Below are HSE06+D3(BJ) values of maximum atomic spin moment and gap between filled and empty levels for 8 point defects in crystals that contain selenium, obtained with VASP. Before these calculations, each structure was relaxed with r2SCAN+D3(BJ).

```
crystal	crystal structure	defect	max. spin moment of an atom (μB)	gap between filled and empty levels (eV)
Mo2TeSe3	P-6m2	Br-doped, cell of 36 atoms	0.18	0.00
MoSe2	P6_3/mmc	Ru-doped, cell of 24 atoms	0.81	0.00
Ga3Se2S	P3m1	P-doped, cell of 36 atoms	0.23	0.00
GaSe	P-6m2	Co-doped, cell of 32 atoms	2.26	0.35
AlSe	P6_3mc	As-doped, cell of 48 atoms	0.24	0.41
HgSe	P3_221	Bi-doped, cell of 24 atoms	0.32	0.48
InBi3Se6	Cm	Si-doped, cell of 30 atoms	0.22	0.59
InSe	P6_3/mmc	Nb-doped, cell of 32 atoms	1.41	1.14
```

Gap between filled and empty levels and maximum atomic spin moment show no clear relation in this table. Co-doped GaSe has the largest maximum atomic spin moment (2.26 μB), Br-doped Mo2TeSe3 the smallest (0.18 μB).